Here are the bulk modulus, shear modulus and minimum optical phonon frequency I got for 16 crystals of two elements. All values were calculated in UPET 0.3.1 with PET-OMat-S.

```
crystal    structure  bulk modulus (GPa)  shear modulus (GPa)  min. optical phonon at Γ (cm⁻¹)
NbMn            Cmmm              154.93                   67                           195.31
Al3Co     Cu3Au type              132.48                   62                           149.24
HfFe2    cubic Laves              114.06                   66                           133.62
Cu3Ag     Cu3Au type              123.47                   38                           119.25
RhPb       NiAs type              105.57                   36                            98.62
NiPd            C2/m              177.77                   57                            96.54
Rh7W           Fm-3m              257.81                  140                            86.66
Zr10Ge7        P-31m              115.30                   66                            85.33
Li5Zr2          R-3m               26.87                   13                            84.53
Sr3As2          R-3c               30.32                   14                            69.91
Si7Sn           Amm2               77.33                   50                            59.11
Co5Ru3         P-6m2              217.24                  115                            56.72
NiPd            P3m1              177.47                   66                            56.12
Zn3Pt2      P6_3/mmc              105.85                   18                            42.39
Ta6W            Fmmm              196.76                   42                            33.14
Li2Zn         P6/mmm               28.12                   17                            29.83
```

There was a general tendency for a higher bulk modulus to go with a higher shear modulus. This did not hold for Ta6W compared with HfFe2. With a higher bulk modulus of 196.76 GPa against 114.06 GPa, Ta6W still had a lower shear modulus, 42 GPa against 66 GPa. Of all the crystals in the table, Rh7W came out with the highest bulk modulus, 257.81 GPa, while Li5Zr2 came out with the lowest bulk modulus, 26.87 GPa.